Calculated with PBEsol in VASP, the mean nearest-neighbour distance and density of 9 crystals that contain boron are collected in the table below.

```
crystal     structure  mean nearest-neighbour distance (Å)  density (g/cm³)
LiBF4           P-43m                                1.504             2.63
LiB          P6_3/mmc                                1.927             1.38
CoNi2B3          C2/m                                1.928             7.45
Ti2AlB6          R-3m                                1.937             4.13
Mo5B6            Cmmm                                2.041             8.44
GaBAs2          F-43m                                2.197             5.29
InAgAuBSe4        I-4                                2.274             6.82
InBSbAs          Pmm2                                2.278             5.93
LuRu3B2        P6/mmm                                2.302            10.91
```

The largest mean nearest-neighbour distance in the table belongs to LuRu3B2 (2.302 Å), the smallest to LiBF4 (1.504 Å). Density and mean nearest-neighbour distance tend to rise together here: a larger mean nearest-neighbour distance mostly comes with a higher density. Against the tendency, GaBAs2 has a larger mean nearest-neighbour distance than CoNi2B3 (2.197 Å against 1.928 Å) and still a density that is lower, 5.29 g/cm³ against 7.45 g/cm³.